We calculated the distance to the site's neighbours and change in volume per atom of 19 point defects in crystals that contain oxygen using PET-OMat-S as implemented in UPET 0.3.1. The table below collects the values.

```
crystal,crystal structure,defect,mean distance to neighbours (Å),change in volume (%)
SrSnO3,Imma,"Ge-doped, cell of 30 atoms",1.966,-2.65
HfO2,P4_2/nmc,"Si-doped, −3% biaxial strain in the (001) plane, cell of 24 atoms",1.695,-1.82
Nb2O5,C2/m,12.5% Ru,1.973,-1.28
ZnCuO2,P-4m2,"Al-doped, cell of 32 atoms",1.794,-0.76
GeO2,P3_121,16.7% Ni,1.821,0.42
Ta2O5,Pbam,"Nb-doped, cell of 28 atoms",1.955,0.44
Al2O3,R-3,6.25% Ge,1.951,0.53
ScBO3,R-3c,8.33% N,1.436,0.91
TiO2,P4_2/mnm,25% Pd,2.016,1.04
YTaO4,P2_1,6.25% F,2.198,1.28
Si2N2O,Cmc2_1,8.33% Ga,1.882,1.80
AlGaCu2O4,P-3m1,"Hg-doped, cell of 32 atoms",2.135,2.39
Si3Ge2O10,C2,"In-doped, cell of 30 atoms",2.058,2.98
CaNi4O8,R-3m,"Au-doped, cell of 26 atoms",2.006,3.17
NaCoO2,P6_3/mmc,"Pt-doped, cell of 32 atoms",2.039,3.29
HfTi2VO8,Pm,"W-doped, cell of 24 atoms",1.960,3.30
LiMgVO4,Cmcm,"Pt-doped, cell of 28 atoms",2.035,3.71
BaZrO3,cubic perovskite,"As-doped, cell of 40 atoms",2.508,4.35
HfTiO4,P2_12_12,"Bi-doped, cell of 24 atoms",2.249,5.12
```

The distance to the site's neighbours ranged from 1.436 Å for ScBO3 with 8.33% N to 2.508 Å for As-doped BaZrO3. Broadly, the crystals with the larger distances to the site's neighbours were also those with the larger changes in volume per atom.

The tendency did not hold for Ge-doped SrSnO3 and ScBO3 with 8.33% N. Although Ge-doped SrSnO3 had the larger distance to the site's neighbours, 1.966 Å against 1.436 Å, its change in volume per atom was smaller (−2.65 % against 0.91 %). The expected order also failed to hold for YTaO4 with 6.25% F and W-doped HfTi2VO8. It was YTaO4 with 6.25% F that had the larger distance to the site's neighbours, 2.198 Å against 1.960 Å, but the change in volume per atom of YTaO4 with 6.25% F was smaller, 1.28 % against 3.30 % for W-doped HfTi2VO8. Although the distance to the site's neighbours of Ge-doped SrSnO3 (1.966 Å) was close to that of W-doped HfTi2VO8 (1.960 Å), their changes in volume per atom differed markedly, at −2.65 % and 3.30 %.